This table summarises the maximum atomic spin moment, density of states near the Fermi level and work function of 12 films with (001) faces. The values are not measured but were calculated with r2SCAN in the unnamed code. These calculations start from structures that had already been relaxed with PBEsol.

```
crystal	crystal structure	film	max. spin moment of an atom (μB)	DOS within 0.2 eV of the Fermi level (states/eV per atom)	work function (eV)
Sr2VO4(001)	–	13 Å, Sr at the surface	0.77	0.328	2.0
Nb4CrN5(001)	I4/mmm	11.0 Å	2.54	0.404	3.1
Ni2Pt(001)	Immm	7.7 Å	0.99	0.885	4.2
Co(001)	fcc	3.5 Å	1.94	0.666	4.5
Fe2Si(001)	I4/mmm	4.4 Å	2.43	0.677	4.5
CoRh(001)	–	8 Å, Co at the surface	2.20	1.091	4.6
CoCu3(001)	Cmcm	5.3 Å	1.98	0.508	4.6
MnSe2(001)	–	9 Å, Se at the surface	3.53	0.485	4.8
CoCu(001)	P2/m	12.1 Å	1.95	0.495	4.9
FeOsMoB4(001)	–	12 Å, Os at the surface	0.99	0.370	5.2
HfVSe4(001)	P2_1/c	8.9 Å	1.66	0.378	5.4
NiPt3(001)	C2/c	8.9 Å	1.19	0.975	5.5
```

The work function and the density of states near the Fermi level show no discernible correlation here. Of the crystals listed, NiPt3(001) has the largest work function, at 5.5 eV, and Sr2VO4(001) the smallest work function, at 2.0 eV. A similar work function does not guarantee a similar density of states near the Fermi level: HfVSe4(001) and NiPt3(001), at 5.4 eV and 5.5 eV, have a density of states near the Fermi level of 0.378 states/eV per atom and 0.975 states/eV per atom respectively.